### Density and band gap, computed for crystals that contain oxygen

Listed here are 13 crystals that contain oxygen with their density and band gap. The values come from calculations with HSE06, run in VASP 6.6.1.

```
crystal,structure,density (g/cm³),band gap (eV)
SiO2,C222_1,2.13,7.4
CaAl2O4,P2_1/m,3.63,6.9
SnO2,P6_222,3.66,3.8
MgVO2,C2/m,4.63,2.9
AlInO2,I4mm,4.81,3.4
TiSnO4,I4_1md,5.70,3.5
TaNb3Ga4O16,C2,6.50,4.8
Ba2TiSnO6,P4mm,6.63,4.2
La2MgGeO6,R-3,6.70,6.1
RuO2,rutile,7.20,0.0
SnO2,Pa-3,7.58,2.6
HfGeO4,I4_1/amd,7.61,6.3
HfCdO3,R-3,8.57,4.6
```

Sorting the table by band gap does not bring the densities into any clear order.